**Lattice parameter a, band gap and density for a set of crystals of space group I-4m2 that contain phosphorus**

Listed below are the lattice parameter a, band gap and density of 10 crystals of space group I-4m2 that contain phosphorus, as calculated with PBE+D3(BJ) in CP2K.

```json
[
  {"crystal": "GaIn2AsP2", "a (Å)": 4.112, "band gap (eV)": 0.342, "density (g/cm³)": 4.9},
  {"crystal": "AlIn2P3", "a (Å)": 4.064, "band gap (eV)": 1.280, "density (g/cm³)": 4.1},
  {"crystal": "In2CuPS2", "a (Å)": 4.041, "band gap (eV)": 0.000, "density (g/cm³)": 4.7},
  {"crystal": "Al3As2P", "a (Å)": 3.965, "band gap (eV)": 1.548, "density (g/cm³)": 3.3},
  {"crystal": "Ga2InP3", "a (Å)": 3.959, "band gap (eV)": 1.118, "density (g/cm³)": 4.3},
  {"crystal": "Al2GaAsP2", "a (Å)": 3.909, "band gap (eV)": 1.610, "density (g/cm³)": 3.4},
  {"crystal": "GaSb2AsP2", "a (Å)": 3.876, "band gap (eV)": 0.000, "density (g/cm³)": 4.8},
  {"crystal": "AlGa2P3", "a (Å)": 3.860, "band gap (eV)": 1.685, "density (g/cm³)": 3.5},
  {"crystal": "AlSb2P3", "a (Å)": 3.831, "band gap (eV)": 0.000, "density (g/cm³)": 4.0},
  {"crystal": "Ga2InB2P5", "a (Å)": 3.579, "band gap (eV)": 0.427, "density (g/cm³)": 4.1}
]
```

Of the entries, 5 contain aluminium. Their mean band gap is 1.225 eV, while the remaining crystals average 0.377 eV. On the whole, band gap and density move in opposite directions: where the band gap is larger, the density tends to be lower. Against this tendency, Ga2InP3 has a larger band gap than AlSb2P3 (1.118 eV against 0.000 eV) but a higher density (4.3 g/cm³ against 4.0 g/cm³).

The band gaps here come from PBE+D3(BJ), which usually gives smaller values than are measured.